Computed volume per atom and density for crystals of three elements

The entries in the table are the volume per atom and density of 14 crystals of three elements, computed with MACE-MPA-0+D3(BJ) in MACE. The mean atomic mass in the table is not a result of the calculations but follows directly from the chemical formula.

| crystal | structure | mean atomic mass (u) | volume per atom (Å³) | density (g/cm³) |
|---|---|---|---|---|
| Na3PS4 | I-43m | 29 | 20.3 | 2.330 |
| YSc3O6 | R3 | 32 | 12.4 | 4.297 |
| InAlN2 | Pmc2_1 | 42 | 12.8 | 5.529 |
| VP2O7 | P2_1 | 22 | 12.9 | 2.888 |
| VInO4 | Cmmm | 38 | 11.5 | 5.513 |
| HfSiO4 | P2 | 45 | 15.2 | 4.912 |
| AlAgO2 | R-3m | 42 | 11.2 | 6.163 |
| Ga2InSb3 | Imm2 | 103 | 30.6 | 5.606 |
| SrBi2O6 | P-31m | 67 | 16.3 | 6.813 |
| SrTiO3 | P6_3/mmc | 37 | 12.4 | 4.908 |
| B2SbAs | R3m | 55 | 15.8 | 5.729 |
| Zn2TeS | P3m1 | 73 | 23.7 | 5.088 |
| HfSnSe4 | P3m1 | 102 | 25.5 | 6.651 |
| CrGeTe3 | R-3 | 101 | 26.7 | 6.317 |

- Of the crystals listed, Ga2InSb3 has the largest volume per atom, 30.6 Å³, and AlAgO2 the smallest, 11.2 Å³.
- If the crystals are compared in pairs, the one with the higher mean atomic mass mostly has the larger volume per atom too.
- The trend does not hold for AlAgO2 and VP2O7. With 42 u, AlAgO2 has the higher mean atomic mass (against 22 u for VP2O7), but its volume per atom is smaller: 11.2 Å³ against 12.9 Å³.
- Another case of this kind is InAlN2 compared with Na3PS4. Although the mean atomic mass of InAlN2 (42 u) is higher than that of Na3PS4 (29 u), the volume per atom of InAlN2 (12.8 Å³) is smaller than that of Na3PS4 (20.3 Å³).
- The mean volume per atom is 13.1 Å³ for the 7 crystals that contain oxygen and 22.2 Å³ for all other crystals in the table.